The table lists maximum gap near the Fermi level and maximum atomic spin moment for 12 point defects in crystals that contain gallium. All values were calculated with PBEsol in the unnamed code.

| crystal | crystal structure | defect | max. gap near the Fermi level (eV) | max. spin moment of an atom (μB) |
|---|---|---|---|---|
| Al2Ga2GeO8 | C2/m | Ga vacancy, cell of 25 atoms | 2.914 | 0.6 |
| GaCuW2O8 | P2 | Cu-on-W antisite (6-fold site), cell of 24 atoms | 1.374 | 0.7 |
| GaBO3 | R-3c | B vacancy, cell of 39 atoms | 3.102 | 0.7 |
| AlGaO3 | Cm | Zn-doped, cell of 30 atoms | 3.101 | 0.1 |
| CaGa2O4 | spinel | Ca vacancy, cell of 27 atoms | 2.261 | 0.4 |
| ZnGa2O4 | spinel | Se-doped, cell of 28 atoms | 0.990 | 0.3 |
| GaN | zinc blende | V-doped, cell of 32 atoms | 1.970 | 1.4 |
| Mg2Al3GaO8 | R-3m | Al vacancy, cell of 27 atoms | 3.710 | 0.5 |
| ScGa2InO6 | R3 | In vacancy, cell of 39 atoms | 2.859 | 0.4 |
| Sc2AlGaO6 | R3 | Zn-doped, cell of 40 atoms | 4.109 | 0.1 |
| AlGa3O6 | R3 | Ga vacancy (site 2 of 3), cell of 39 atoms | 3.115 | 0.4 |
| Al2GaInN4 | P-42m | N interstitial, cell of 65 atoms | 0.749 | 0.2 |

For maximum gap near the Fermi level, Zn-doped Sc2AlGaO6 leads with 4.109 eV. The N interstitial in Al2GaInN4 comes last with 0.749 eV. No clear trend links the maximum gap near the Fermi level to the maximum atomic spin moment here. The B vacancy in GaBO3 and Zn-doped AlGaO3 match closely in maximum gap near the Fermi level (3.102 eV, 3.101 eV). They part clearly in maximum atomic spin moment (0.7 μB, 0.1 μB).